Below are 11 point defects in crystals that contain zinc. For each, the table gives outward shift of the neighbours and maximum shift of a host atom as calculated with Stillinger-Weber in LAMMPS.

```
crystal       crystal structure                                                                                          defect  mean outward shift of neighbours (Å)  max. shift of a host atom (Å)
ZnCd2Se2S                  Imm2                                                              Se-on-S antisite, cell of 30 atoms                                 0.067                            0.1
ZnS                 zinc blende                                                                     S vacancy, cell of 31 atoms                                -0.057                            0.1
Zn2SeS                     P3m1     Zn vacancy (next to 1 S and 3 Se), −3% biaxial strain in the (0001) plane, cell of 35 atoms                                -0.195                            0.3
ZnHgSeS                     R3m                                                      Zn vacancy (next to 4 S), cell of 47 atoms                                -0.219                            0.9
ZnCd5Se4S2                 P3m1                                                Se-on-S antisite (site 1 of 2), cell of 36 atoms                                 0.059                            0.1
ZnCdSe2                   P-4m2                             Zn vacancy, +3% biaxial strain in the (001) plane, cell of 31 atoms                                -0.366                            0.4
ZnHgS2                       Cm  S vacancy (next to 3 Hg and 1 Zn), +0.5% biaxial strain in the (10-10) plane, cell of 31 atoms                                -0.203                            0.3
Zn4TeSe2S                 P-42m                                                              Se-on-S antisite, cell of 32 atoms                                 0.076                            0.1
Zn3Te2Se                  I-4m2                                                             Te-on-Se antisite, cell of 30 atoms                                 0.132                            0.1
ZnCd2Hg2S5                   Cm                                               Cd-on-Hg antisite (site 1 of 2), cell of 50 atoms                                -0.009                            0.0
Zn4Cd2Te3Se3               P3m1                                                      Zn vacancy (site 1 of 4), cell of 35 atoms                                -0.390                            0.4
```

A larger maximum shift of a host atom mostly goes with a smaller outward shift of the neighbours in this table. The Se-on-S antisite in Zn4TeSe2S goes against this: its maximum shift of a host atom is larger than that of the Cd-on-Hg antisite in ZnCd2Hg2S5 (0.1 Å against 0.0 Å), yet its outward shift of the neighbours is larger (0.076 Å against -0.009 Å). Outward shift of the neighbours ranges from -0.390 Å for the Zn vacancy in Zn4Cd2Te3Se3 to 0.132 Å for the Te-on-Se antisite in Zn3Te2Se.